The Fermi velocity and Drude plasma energy of crystals of space group P-6m2

This table gives the Fermi velocity and Drude plasma energy of 10 crystals of space group P-6m2. The figures were calculated, using PBEsol within the unnamed code.

| crystal | mean Fermi velocity (×10⁵ m/s) | Drude plasma energy (eV) |
|---|---|---|
| Ag2AuSn | 11.5 | 8.3 |
| AlCu3 | 8.5 | 6.6 |
| Cu2AgSb | 8.5 | 7.6 |
| AlMoC2 | 7.7 | 5.8 |
| TaMoN2 | 4.9 | 5.4 |
| Ir3Mo | 4.7 | 6.7 |
| TaVB2 | 4.1 | 2.6 |
| ZrWGe2 | 3.8 | 4.6 |
| VRuN2 | 3.3 | 5.1 |
| BaAlGa | 2.9 | 2.7 |

For the Drude plasma energy, the extremes are Ag2AuSn (8.3 eV) and TaVB2 (2.6 eV), the former being the highest and the latter the lowest. There is a tendency, rather than a strict rule, for a higher Drude plasma energy to accompany a higher Fermi velocity. The trend does not hold for Ir3Mo and AlMoC2. Although the Drude plasma energy of Ir3Mo is higher (6.7 eV against 5.8 eV), its Fermi velocity of 4.7 ×10⁵ m/s is lower than the 7.7 ×10⁵ m/s of AlMoC2. The Drude plasma energy hardly separates AlCu3 (6.6 eV) from Ir3Mo (6.7 eV). The Fermi velocity, by contrast, does: 8.5 ×10⁵ m/s against 4.7 ×10⁵ m/s.